### Crystals that contain platinum and their maximum zone-centre phonon frequency without LO shift and minimum optical phonon frequency

Table entries give the maximum zone-centre phonon frequency without LO shift and minimum optical phonon frequency for 19 crystals that contain platinum. These values come from PET-OMAD-S calculations carried out in UPET 0.3.1. Unlike the other columns, the mean atomic mass comes from the formula alone.

```
crystal                max. phonon at Γ, no LO shift (cm⁻¹)  mean atomic mass (u)  min. optical phonon at Γ (cm⁻¹)
TiPtSi (half-Heusler)                                 301.5                    90                            254.4
Al4CuPt (R-3m)                                        291.9                    61                             93.1
Na2PtO2 (Immm)                                        539.7                    55                             82.3
Al3NiPtRh (P4mm)                                      351.1                    73                             79.2
CaHfPt2 (Amm2)                                        251.1                   152                             78.6
TiPt2Si (Pmc2_1)                                      349.9                   117                             68.5
PdPtSi2 (P2_1/m)                                      391.9                    89                             59.2
GaPt6Sb (P4/mmm)                                      180.4                   170                             58.5
Pt10Si2SnPb (Pmmm)                                    367.5                   167                             55.3
PtBiSe (P2_13)                                        173.7                   161                             52.8
La2AgPtGe2 (P-6m2)                                    197.8                   121                             50.1
In2Pt8Sb (P4/mmm)                                     204.0                   174                             49.9
AlAg2Pt2As (P4mm)                                     335.0                   118                             45.6
InPt4Sb (C2/m)                                        213.5                   169                             40.9
Sc2Zn2CdPt (Amm2)                                     288.9                    88                             39.4
Pt2SnPb7 (Cm)                                         130.2                   196                             37.8
Pt2SiGe (P2_1/c)                                      384.8                   123                             11.5
GaPt6As (P4/mmm)                                      181.9                   164                            −62.2
Pt3GeS4 (Pmmm)                                        447.8                    98                           −100.7
```

The maximum zone-centre phonon frequency without LO shift ranges from 130.2 cm⁻¹ for Pt2SnPb7 to 539.7 cm⁻¹ for Na2PtO2. In general, the maximum zone-centre phonon frequency without LO shift falls as the mean atomic mass rises, though not in every case. The tendency does not hold for Pt2SiGe and Sc2Zn2CdPt: Pt2SiGe has the higher mean atomic mass, 123 u against 88 u, but a higher maximum zone-centre phonon frequency without LO shift, 384.8 cm⁻¹ against 288.9 cm⁻¹. Pt10Si2SnPb and Al4CuPt likewise do not follow the tendency. With 167 u, Pt10Si2SnPb has a higher mean atomic mass than Al4CuPt, which reaches 61 u. The maximum zone-centre phonon frequency without LO shift of Pt10Si2SnPb is nonetheless higher, at 367.5 cm⁻¹ against 291.9 cm⁻¹. The 3 crystals that contain antimony have a mean maximum zone-centre phonon frequency without LO shift of 199.3 cm⁻¹. For the others, the mean is 311.5 cm⁻¹. La2AgPtGe2 and Pt2SiGe have nearly the same mean atomic mass, at 121 u and 123 u. Their maximum zone-centre phonon frequencies without LO shift, however, differ clearly: 197.8 cm⁻¹ and 384.8 cm⁻¹.

Negative entries in the phonon table are to be read as imaginary frequencies. An imaginary frequency means that the structure cannot remain stable in this form.